## Table of density of states near the Fermi level, surface energy and work function for films that contain hafnium

The following table holds calculated density of states near the Fermi level, surface energy and work function for 10 films that contain hafnium. The calculations used PBEsol and were run in VASP 6.6.1.

\begin{tabular}{lrrrrr}
\hline
crystal & crystal structure & film & DOS within 0.2 eV of the Fermi level (states/eV per atom) & surface energy (J/m²) & work function (eV) \\
\hline
Hf2NiRu(110) & P4/mmm & 6.7 Å & 0.7 & 2.0 & 4.197 \\
HfFeGe(10-10) & P-62m & 11.2 Å & 0.8 & 2.5 & 4.045 \\
Hf2Au(110) & I4/mmm & 11.3 Å & 1.1 & 2.1 & 3.925 \\
Hf2Ag(001) & I4/mmm & 17.7 Å & 1.1 & 3.0 & 3.909 \\
Hf2SiC(100) & Pmn2\_1 & 4.8 Å & 0.8 & 2.6 & 3.637 \\
HfTiCN(110) & P4/mmm & 6.6 Å & 0.3 & 1.8 & 3.162 \\
HfH2(100) & I4/mmm & 3.5 Å & 0.5 & 1.9 & 3.150 \\
HfNbCN(11-20) & P-6m2 & 5.6 Å & 0.4 & 1.8 & 2.972 \\
Zr3Hf2C2N3(010) & Immm & 6.8 Å & 0.2 & 1.7 & 2.733 \\
HfN(001) & rock salt & 13.5 Å & 0.3 & 1.7 & 2.342 \\
\hline
\end{tabular}

A mean surface energy of 1.8 J/m² is found for the 4 crystals that contain nitrogen, compared with 2.4 J/m² for the rest. In most cases, where the surface energy is higher, the density of states near the Fermi level is higher too. Compare Hf2SiC(100) and Hf2Au(110): the first has the higher surface energy, 2.6 J/m² against 2.1 J/m², but its density of states near the Fermi level is lower, 0.8 states/eV per atom against 1.1 states/eV per atom.